# Table of maximum gap near the Fermi level and maximum atomic spin moment for phosphorus-doped crystals

The table below lists the maximum gap near the Fermi level and maximum atomic spin moment I have calculated so far for 6 phosphorus-doped crystals, using WC in SIESTA 5.4.2. The starting point was a set of structures relaxed earlier with PBEsol.

```
crystal   crystal structure                                                             defect  max. gap near the Fermi level (eV)  max. spin moment of an atom (μB)
ZnHgO2                 P3m1                                          P-doped, cell of 36 atoms                                0.27                             0.318
MgTa2O6              Pmn2_1                                          P-doped, cell of 36 atoms                                1.39                             0.529
SiO2               P4_2/mnm                                          P-doped, cell of 24 atoms                                1.14                             0.712
SnSiO4               C222_1                                          P-doped, cell of 24 atoms                                1.18                             0.761
Hf2TiVO8                 Pm                                          P-doped, cell of 24 atoms                                0.75                             0.859
NaCrS2                 R-3m  P-doped, −3% biaxial strain in the (0001) plane, cell of 28 atoms                                0.39                             2.956
```

Of the crystals in the table, P-doped MgTa2O6 has the largest maximum gap near the Fermi level (1.39 eV) and P-doped ZnHgO2 the smallest maximum gap near the Fermi level (0.27 eV). The values of maximum gap near the Fermi level do not follow the maximum atomic spin moment in any obvious way.